The table below gives the minimum optical phonon frequency, mean nearest-neighbour distance and maximum zone-centre phonon frequency without LO shift for 12 crystals of space group P3m1. All values were obtained from PET-OMat-S calculations carried out in UPET 0.3.1.

| crystal | min. optical phonon at Γ (cm⁻¹) | mean nearest-neighbour distance (Å) | max. phonon at Γ, no LO shift (cm⁻¹) |
|---|---|---|---|
| Pb2TeSe | 29.6 | 3.03 | 113 |
| Sr2PH | 95.1 | 2.72 | 736 |
| MgHgTeSe | 33.0 | 2.72 | 233 |
| MgCdSe2 | 46.8 | 2.62 | 262 |
| MnZnPI | 32.9 | 2.59 | 245 |
| SiGe2Sn | 41.7 | 2.51 | 365 |
| Al4Pt2Ru2Mo | 56.0 | 2.50 | 316 |
| MgZnPI | 50.8 | 2.47 | 370 |
| MnCr2Co | -61.3 | 2.47 | 300 |
| B3SbP2 | 121.8 | 2.00 | 776 |
| Si3Pb2C5 | 47.8 | 1.99 | 838 |
| Al2GaN3 | 148.0 | 1.91 | 759 |

The minimum optical phonon frequency ranges from -61.3 cm⁻¹ for MnCr2Co to 148.0 cm⁻¹ for Al2GaN3. The maximum zone-centre phonon frequency without LO shift and the minimum optical phonon frequency are positively correlated: where the maximum zone-centre phonon frequency without LO shift is higher, the minimum optical phonon frequency is usually higher too. Comparing MnCr2Co and MgHgTeSe shows a deviation from this behaviour, since MnCr2Co combines a higher maximum zone-centre phonon frequency without LO shift (300 cm⁻¹ against 233 cm⁻¹) with a minimum optical phonon frequency that is lower (-61.3 cm⁻¹ against 33.0 cm⁻¹). In the table of phonon frequencies, negative entries denote imaginary frequencies, which indicate that the structure is not stable in this form.